The table lists 10 crystals of three elements together with their minimum direct gap and mean nearest-neighbour distance, as calculated with SCAN in GPAW 26.7.0. The mean atomic mass needs no calculation, since the formula fixes it.

```json
[
  {"crystal": "ZnCdSe2", "structure": "P3m1", "minimum direct gap (eV)": 1.162, "mean atomic mass (u)": 83.9, "mean nearest-neighbour distance (Å)": 2.50},
  {"crystal": "SrLiAs", "structure": "P-6m2", "minimum direct gap (eV)": 1.320, "mean atomic mass (u)": 56.5, "mean nearest-neighbour distance (Å)": 2.80},
  {"crystal": "Cs2PtC2", "structure": "P-3m1", "minimum direct gap (eV)": 1.376, "mean atomic mass (u)": 97.0, "mean nearest-neighbour distance (Å)": 2.22},
  {"crystal": "TiNiSi", "structure": "half-Heusler", "minimum direct gap (eV)": 1.569, "mean atomic mass (u)": 44.9, "mean nearest-neighbour distance (Å)": 2.39},
  {"crystal": "Ga3InP4", "structure": "P-43m", "minimum direct gap (eV)": 1.570, "mean atomic mass (u)": 56.0, "mean nearest-neighbour distance (Å)": 2.40},
  {"crystal": "Zn4SeS3", "structure": "P-43m", "minimum direct gap (eV)": 2.378, "mean atomic mass (u)": 54.6, "mean nearest-neighbour distance (Å)": 2.35},
  {"crystal": "Mg2FeH6", "structure": "Fm-3m", "minimum direct gap (eV)": 2.755, "mean atomic mass (u)": 12.3, "mean nearest-neighbour distance (Å)": 1.70},
  {"crystal": "SrZrO3", "structure": "cubic perovskite", "minimum direct gap (eV)": 4.275, "mean atomic mass (u)": 45.4, "mean nearest-neighbour distance (Å)": 2.24},
  {"crystal": "ZrSiO4", "structure": "F-43m", "minimum direct gap (eV)": 5.410, "mean atomic mass (u)": 30.6, "mean nearest-neighbour distance (Å)": 1.68},
  {"crystal": "Na3GaF6", "structure": "Fm-3m", "minimum direct gap (eV)": 6.350, "mean atomic mass (u)": 25.3, "mean nearest-neighbour distance (Å)": 2.11}
]
```

Where the mean atomic mass is higher, the minimum direct gap is usually smaller. Compare Zn4SeS3 with TiNiSi. The mean atomic mass is higher for Zn4SeS3 (54.6 u against 44.9 u), but the minimum direct gap of Zn4SeS3 is larger (2.378 eV against 1.569 eV). TiNiSi and SrZrO3 have almost the same mean atomic mass (44.9 u and 45.4 u), but their minimum direct gap differs clearly, 1.569 eV against 4.275 eV. At the top end of the minimum direct gap column is Na3GaF6 (6.350 eV), and at the bottom end is ZnCdSe2 (1.162 eV).